Computed band gap and Young's modulus, crystals of space group Pm-3m

Given: the band gap and Young's modulus of 13 crystals of space group Pm-3m, as calculated with r2SCAN in GPAW.

| crystal | band gap (eV) | Young's modulus (GPa) |
|---|---|---|
| CeB6 | 0.00 | 314.23 |
| YB6 | 0.00 | 237.65 |
| Lu3TlC | 0.00 | 192.53 |
| BaB6 | 0.00 | 318.02 |
| As | 0.00 | 122.01 |
| CaSn3Se4 | 0.00 | 75.95 |
| Ca3AsI3 | 1.68 | 52.55 |
| Sr3AsBr3 | 1.90 | 51.56 |
| Ca3AsBr3 | 2.03 | 62.80 |
| Na3LiH4 | 4.10 | 56.90 |
| Li4I3Br | 4.93 | 38.70 |
| NaLi3Br4 | 5.50 | 42.50 |
| Li4BrCl3 | 6.83 | 55.76 |

Crystals with a larger band gap mostly have a lower Young's modulus. The tendency does not hold for Ca3AsBr3 against Ca3AsI3. With a band gap of 2.03 eV against 1.68 eV, Ca3AsBr3 still has a Young's modulus of 62.80 GPa, which is higher than the 52.55 GPa of Ca3AsI3. Averaged over the 4 crystals that contain lithium, the band gap is 5.34 eV, against 0.62 eV for the others.